For 11 crystals of space group P4mm that contain phosphorus, the density, formation energy and lattice parameter a were computed with PET-OMAD-S using UPET, and the results are collected in the following table. Mean atomic masses were derived from the formulas and are not outputs of the calculations.

<table>
<tr><th>crystal</th><th>density (g/cm³)</th><th>mean atomic mass (u)</th><th>formation energy (eV/atom)</th><th>a (Å)</th></tr>
<tr><td>BaMg2AsP</td><td>3.4</td><td>58.37</td><td>-0.8434</td><td>4.48</td></tr>
<tr><td>SrZn2AsP</td><td>4.6</td><td>64.86</td><td>-0.5561</td><td>4.12</td></tr>
<tr><td>BaCd2AsP</td><td>5.4</td><td>93.61</td><td>-0.4860</td><td>4.45</td></tr>
<tr><td>SrCd2AsP</td><td>5.1</td><td>83.67</td><td>-0.4670</td><td>4.37</td></tr>
<tr><td>YMg2PC</td><td>3.4</td><td>36.10</td><td>-0.4669</td><td>4.17</td></tr>
<tr><td>KTi2PC</td><td>2.7</td><td>35.56</td><td>-0.4386</td><td>4.03</td></tr>
<tr><td>NaTi2PC</td><td>2.9</td><td>32.34</td><td>-0.4167</td><td>4.02</td></tr>
<tr><td>SrHg2AsP</td><td>7.2</td><td>118.94</td><td>-0.2890</td><td>4.43</td></tr>
<tr><td>Li2PbAsP</td><td>5.2</td><td>65.40</td><td>-0.0887</td><td>3.88</td></tr>
<tr><td>In3AsP2</td><td>6.2</td><td>80.22</td><td>-0.0306</td><td>3.91</td></tr>
<tr><td>Ag2PbAsP</td><td>7.5</td><td>105.77</td><td>0.2419</td><td>3.97</td></tr>
</table>

The smallest lattice parameter a was calculated for Li2PbAsP, 3.88 Å, whereas BaMg2AsP reaches the largest lattice parameter a in the set, 4.48 Å. The lattice parameters a roughly run against the formation energies, with the smaller lattice parameters a found mostly among the crystals of higher formation energy. This does not hold for SrHg2AsP compared with SrZn2AsP. With a higher formation energy, -0.2890 eV/atom versus -0.5561 eV/atom, SrHg2AsP nonetheless has a larger lattice parameter a, 4.43 Å versus 4.12 Å.